## Calculated band gaps of crystals of space group Amm2

For 10 crystals of space group Amm2, we calculated the band gaps with revPBE, using GPAW, and the results are collected in the table below. The crystal structures used here had been relaxed beforehand with a different method, PBEsol. The mean atomic mass in the table is not a calculated result, but follows directly from the chemical formula.

```json
[
  {"crystal": "Si4Ge3C", "band gap (eV)": 0.0, "mean atomic mass (u)": 43},
  {"crystal": "SnH5CI3N2", "band gap (eV)": 0.6, "mean atomic mass (u)": 45},
  {"crystal": "BaTiO3", "band gap (eV)": 2.1, "mean atomic mass (u)": 47},
  {"crystal": "Sr3ZrHfSnO9", "band gap (eV)": 4.1, "mean atomic mass (u)": 53},
  {"crystal": "MgZn3Se2S2", "band gap (eV)": 1.9, "mean atomic mass (u)": 55},
  {"crystal": "Ba3HfTi2O9", "band gap (eV)": 2.2, "mean atomic mass (u)": 55},
  {"crystal": "BaSrHf2O6", "band gap (eV)": 3.7, "mean atomic mass (u)": 68},
  {"crystal": "Ba3HfPb2O9", "band gap (eV)": 0.4, "mean atomic mass (u)": 77},
  {"crystal": "TiTaNb2Co4", "band gap (eV)": 0.0, "mean atomic mass (u)": 81},
  {"crystal": "Mn5Pt2Re", "band gap (eV)": 0.0, "mean atomic mass (u)": 106}
]
```

The mean atomic mass does not follow the band gap in any evident way across this set. Of the entries, 5 crystals contain oxygen, and their mean band gap is 2.5 eV, whereas the remaining crystals average 0.5 eV.